### Comparison of mean nearest-neighbour distance and density across crystals that contain gold

Calculations with r2SCAN in VASP 6.6.1 were carried out for 14 crystals that contain gold, and the resulting mean nearest-neighbour distance and density are tabulated below. The column of mean atomic masses was derived from the formulas, not from the calculations.

\begin{tabular}{lrrrr}
\hline
crystal & structure & mean nearest-neighbour distance (Å) & density (g/cm³) & mean atomic mass (u) \\
\hline
AuPt7 & Fm-3m & 2.8030 & 20.8 & 195 \\
HfAu3 & R-3m & 2.8388 & 17.5 & 192 \\
Ag3Au2Pt & C2 & 2.8563 & 14.9 & 152 \\
AuPd & CsCl type & 2.7684 & 15.4 & 152 \\
Au3Pd3Sn2 & Pmm2 & 2.8363 & 13.7 & 143 \\
Cs2YAuI6 & P4/mmm & 3.1712 & 4.8 & 131 \\
CuAuSn2 & Pnnm & 2.6874 & 9.9 & 124 \\
CoCuAu2Sn4 & P2/m & 2.6279 & 10.3 & 124 \\
Au4As5P & Cm & 2.3988 & 9.0 & 119 \\
Au6SbAsO8 & P23 & 2.0390 & 10.6 & 94 \\
InAuS2 & I-42d & 2.4975 & 6.5 & 94 \\
Ni3Cu2AuSn2 & Pm & 2.5793 & 10.9 & 92 \\
BaAu2O4 & I4\_1/a & 2.1173 & 9.2 & 85 \\
MgBe4Au3 & R3 & 2.4175 & 10.3 & 81 \\
\hline
\end{tabular}

Of the crystals listed, Cs2YAuI6 has the largest mean nearest-neighbour distance (3.1712 Å), while Au6SbAsO8 has the smallest mean nearest-neighbour distance (2.0390 Å). The mean atomic mass and the mean nearest-neighbour distance are seen to rise together in most cases, so that crystals with a higher mean atomic mass tend to show a larger mean nearest-neighbour distance. An exception to this is found in AuPt7 and Cs2YAuI6. The mean atomic mass of AuPt7 is higher (195 u against 131 u), yet its mean nearest-neighbour distance is smaller, at 2.8030 Å compared with 3.1712 Å.